Computed lattice parameter a, density and band gap for a set of crystals of space group Pmc2_1 that contain sulfur

The following table gives the lattice parameter a, density and band gap of 6 crystals of space group Pmc2_1 that contain sulfur, as calculated in Quantum ESPRESSO 7.5 with PBE.

| crystal | a (Å) | density (g/cm³) | band gap (eV) |
|---|---|---|---|
| Mg2SeS | 4.15 | 2.7 | 2.89 |
| PbSnS2 | 4.13 | 6.1 | 0.96 |
| Zn2SeS | 3.94 | 4.6 | 1.55 |
| TaNbAu2S6 | 3.59 | 6.4 | 0.19 |
| TaNbCu2S6 | 3.52 | 4.9 | 0.31 |
| NaBS2 | 3.21 | 1.8 | 0.43 |

The lattice parameter a ranges from 3.21 Å for NaBS2 to 4.15 Å for Mg2SeS. In most cases, a larger band gap goes together with a larger lattice parameter a. Compare NaBS2 and TaNbAu2S6: the band gap is larger for NaBS2 (0.43 eV as opposed to 0.19 eV), yet the lattice parameter a of NaBS2 is smaller, at 3.21 Å against 3.59 Å. PBE usually gives volumes slightly larger than measured, and so densities slightly too low.